Using FLEUR at the LDA (VWN) level, we calculated the net spin moment per atom, degree of spin polarisation near the Fermi level and density of states near the Fermi level of 17 crystals that contain iron. The table summarizes the results. The crystal structures were relaxed beforehand with PBEsol. Mean atomic masses follow from the composition and are not outputs of the calculations.

```
crystal            structure  net moment per atom (μB)  mean atomic mass (u)  degree of spin polarisation (%)  DOS within 0.2 eV of the Fermi level (states/eV per atom)
Fe2Pd              CdI2 type                      1.90                 72.70                               72                                                       1.16
Fe2Pt              CdI2 type                      1.89                102.26                               67                                                       1.21
Fe4Co2NiPd              P4mm                      1.89                 63.29                               67                                                       1.01
Fe3Ni2                I4/mmm                      1.80                 56.98                               68                                                       1.57
MnFe3                 P4/mmm                      1.76                 55.62                               41                                                       1.12
FeCo3                   Pmmm                      1.76                 58.16                               38                                                       1.16
MnFe3                   P2/m                      1.70                 55.62                               37                                                       1.17
FePd                  P4/mmm                      1.60                 81.13                               58                                                       0.65
Fe2Co2Ni                 R3m                      1.59                 57.65                               20                                                       1.35
FeCo2Pt                 Pmm2                      1.53                 92.20                               45                                                       0.98
Mn3Fe5                  Cmm2                      1.53                 55.50                               38                                                       1.38
FeCoNiPt                Pmmm                      1.36                 92.14                               33                                                       0.79
Fe3Pb2                  R-3m                      1.25                116.39                                8                                                       0.62
FeNi2Pd               P4/mmm                      1.14                 69.91                               63                                                       0.84
FeRu2Sn              Heusler                      0.98                 94.17                               45                                                       0.78
SrFeO3      cubic perovskite                      0.67                 38.29                               32                                                       0.23
FeNi6Sb               P4/mmm                      0.63                 66.22                               46                                                       0.75
```

Crystals with a larger net spin moment per atom tend to have a higher density of states near the Fermi level as well. Fe4Co2NiPd departs from this trend: its net spin moment per atom of 1.89 μB exceeds the 1.53 μB of Mn3Fe5, yet its density of states near the Fermi level of 1.01 states/eV per atom is lower than the 1.38 states/eV per atom of Mn3Fe5. Likewise, FePd combines a larger net spin moment per atom than FeNi2Pd (1.60 μB vs. 1.14 μB) with a lower density of states near the Fermi level (0.65 states/eV per atom vs. 0.84 states/eV per atom). The net spin moment per atom of FePd, 1.60 μB, is close to that of Fe2Co2Ni, 1.59 μB. Their densities of states near the Fermi level, 0.65 states/eV per atom and 1.35 states/eV per atom, are not.